The table lists the change in volume per atom and distance to the site's neighbours of 15 point defects in crystals that contain gallium. All values were calculated with PBE+D3(BJ) in GPAW 26.7.0.

```
crystal      crystal structure                                              defect  change in volume (%)  mean distance to neighbours (Å)
Ga4TeSe3                  P3m1                          Sb-doped, cell of 48 atoms                   0.3                            2.601
GaIn3Se4                  P3m1                                            16.7% Ge                  -0.7                            2.524
Ga4TeSe2S                 P3m1                          Bi-doped, cell of 32 atoms                  -0.2                            2.730
GaInTeSe                 P-6m2                                              25% Bi                   1.3                            2.987
Ga2TeSe                   P3m1                          Bi-doped, cell of 32 atoms                  -0.4                            2.745
Ga4Te2SeS                 P3m1                                            12.5% Si                  -1.0                            2.594
GaSe                  P6_3/mmc  6.25% Bi, −0.8% biaxial strain in the (0001) plane                   2.3                            2.753
GaInSe2                  P-6m2                                            12.5% Pb                   1.3                            2.832
Ga3InSe2S2                P3m1                          As-doped, cell of 32 atoms                  -0.5                            2.415
Ga3InTe2Se2               P3m1                                            12.5% As                  -1.4                            2.485
Ga3InSe4                  P3m1                           S-doped, cell of 32 atoms                  -0.7                            2.400
Ga8As7P                     Pm                                            6.25% Ge                   0.8                            2.506
Ga3InTe4                  P3m1      25% Cl, +2% biaxial strain in the (0001) plane                  -4.4                            2.563
GaIn3TeSe3                P3m1                          As-doped, cell of 32 atoms                  -1.8                            2.454
GaTe                     P-6m2                          Ge-doped, cell of 32 atoms                   0.3                            2.688
```

The distance to the site's neighbours of GaInTeSe with 25% Bi is the largest in this set, at 2.987 Å. At the other end, S-doped Ga3InSe4 has a distance to the site's neighbours of 2.400 Å. The change in volume per atom generally increases with the distance to the site's neighbours. This holds for most, though not necessarily all, of the crystals. Ga3InTe4 with 25% Cl and As-doped Ga3InSe2S2 run against this trend. Ga3InTe4 with 25% Cl has the larger distance to the site's neighbours (2.563 Å against 2.415 Å). Yet its change in volume per atom is smaller, at -4.4 % against -0.5 %. Bi-doped Ga2TeSe and Ga8As7P with 6.25% Ge likewise depart from the tendency. Of the two, Bi-doped Ga2TeSe has the larger distance to the site's neighbours (2.745 Å against 2.506 Å). Its change in volume per atom (-0.4 %) is still smaller than that of Ga8As7P with 6.25% Ge (0.8 %). In distance to the site's neighbours, Bi-doped Ga2TeSe and GaSe with 6.25% Bi are almost the same, with 2.745 Å and 2.753 Å. In change in volume per atom, they differ markedly, with -0.4 % and 2.3 %.